Properties of crystals that contain iron: formation energy, shear modulus and bulk modulus

The table lists the formation energy, shear modulus and bulk modulus of 10 crystals that contain iron, as calculated with MACE-MPA-0 in MACE 0.3.16.

| crystal | structure | formation energy (eV/atom) | shear modulus (GPa) | bulk modulus (GPa) |
|---|---|---|---|---|
| ZnFe2Co4Si | P4/mmm | -0.22 | 88 | 214.92 |
| Al2FeB6 | C2/m | -0.05 | 85 | 244.67 |
| Fe2Ni3Pt3 | C2/m | -0.10 | 74 | 206.62 |
| Fe3CoNi5Pd3 | Pmm2 | -0.04 | 88 | 184.92 |
| Mn3Fe2CoPt2 | C2/m | -0.04 | 72 | 136.68 |
| FeCo2Pt | Pmmm | -0.04 | 74 | 189.12 |
| Mn2Fe3Co3 | Pmmm | 0.03 | 77 | 153.31 |
| Fe3Co2Ni7 | P2/m | -0.07 | 100 | 201.45 |
| FeCo7 | Pmm2 | 0.01 | 74 | 178.66 |
| Fe3Co3NiPd2 | P31m | 0.07 | 65 | 166.33 |

Crystals with a higher formation energy mostly have a lower bulk modulus. An exception is seen for Al2FeB6 and Fe2Ni3Pt3: Al2FeB6 has the higher formation energy of the two (-0.05 eV/atom against -0.10 eV/atom), yet its bulk modulus is higher (244.67 GPa against 206.62 GPa).

It is not shown by these calculations whether all of the crystals can be made. Some are known only on paper.